**Calculated band gaps for crystals of space group I4/mcm**

Here are 8 crystals of space group I4/mcm with their band gaps. These values come from AM05 calculations run in VASP. Before these calculations, the structures had been relaxed with a different method, PBEsol. The mean atomic mass isn't a calculated result. It follows directly from the chemical formula.

| crystal | mean atomic mass (u) | band gap (eV) |
|---|---|---|
| K3ZnH5 | 21 | 3.6 |
| MgTiO3 | 24 | 2.1 |
| MgHfO3 | 50 | 2.1 |
| MgSnO3 | 38 | 1.7 |
| LuTlTe2 | 159 | 0.9 |
| LuInTe2 | 136 | 0.0 |
| SrBiNO2 | 69 | 0.0 |
| Mo5SiB2 | 66 | 0.0 |

On the whole, band gap and mean atomic mass move in opposite directions here. Where the band gap is larger, the mean atomic mass is usually lower. LuTlTe2 and SrBiNO2 go against the trend. The band gap is larger for LuTlTe2 (0.9 eV versus 0.0 eV), but the mean atomic mass of LuTlTe2 (159 u) is higher than that of SrBiNO2 (69 u).